Here we compare 7 crystals that contain thorium in terms of their effective electron mass and refractive index. The values were computed with PBEsol, using VASP.

```
crystal,structure,electron mass (mₑ),long-wavelength refractive index
Th2ZrO6,P-3m1,1.5,2.29
Th2TeN2,I4/mmm,0.5,3.18
ThCs2F6,P-62m,0.9,1.60
ThO2,fluorite,1.5,2.21
ThHfSi2O8,I-4m2,1.7,1.97
ThGeO4,I4_1/a,0.6,2.11
ThSiO4,I4_1/amd,1.1,1.94
```

Of the crystals in the table, ThHfSi2O8 has the largest effective electron mass, at 1.7 mₑ, and Th2TeN2 the smallest, at 0.5 mₑ. Knowing the refractive index of a crystal here tells us little about its effective electron mass, since the two do not appear to be related in any clear way. ThHfSi2O8 and ThSiO4 have almost equal refractive index, 1.97 and 1.94, yet their effective electron mass is quite different: 1.7 mₑ for the first and 1.1 mₑ for the second.